# Crystals of space group P4/mmm compared by Fermi velocity and density of states near the Fermi level

The Fermi velocity and density of states near the Fermi level listed here for 13 crystals of space group P4/mmm are calculated values (r2SCAN, VASP). Before the property calculations, each structure was relaxed with PBEsol. Mean atomic masses come from the chemical formulas, not from the calculations.

| crystal | mean Fermi velocity (×10⁵ m/s) | DOS within 0.2 eV of the Fermi level (states/eV per atom) | mean atomic mass (u) |
|---|---|---|---|
| AlFe2Co | 2.90 | 0.8 | 49.4 |
| Fe2CoNi | 3.15 | 1.0 | 57.3 |
| TiTaAl2 | 5.27 | 0.6 | 70.7 |
| ZrHfB2 | 6.94 | 0.5 | 72.8 |
| HfMoC2 | 6.99 | 0.4 | 74.6 |
| CuPbO2 | 5.44 | 0.3 | 75.7 |
| Y2CoAg | 5.16 | 0.6 | 86.2 |
| Co2NiIr | 3.28 | 1.0 | 92.2 |
| TaCo2Rh | 3.56 | 0.6 | 100.4 |
| InSb | 10.49 | 0.5 | 118.3 |
| TaCo2Ir | 3.46 | 0.6 | 122.8 |
| Pb2SbF | 5.85 | 0.3 | 138.8 |
| TaIr2W | 6.53 | 0.6 | 187.3 |

In this table, a higher Fermi velocity usually comes with a lower density of states near the Fermi level. An exception: ZrHfB2 has a higher Fermi velocity than CuPbO2 (6.94 ×10⁵ m/s against 5.44 ×10⁵ m/s), yet its density of states near the Fermi level is higher (0.5 states/eV per atom against 0.3 states/eV per atom). The highest Fermi velocity belongs to InSb, at 10.49 ×10⁵ m/s, and the lowest Fermi velocity to AlFe2Co, at 2.90 ×10⁵ m/s. Mean Fermi velocity: 3.58 ×10⁵ m/s for the 6 crystals that contain cobalt, 6.79 ×10⁵ m/s for the remaining ones.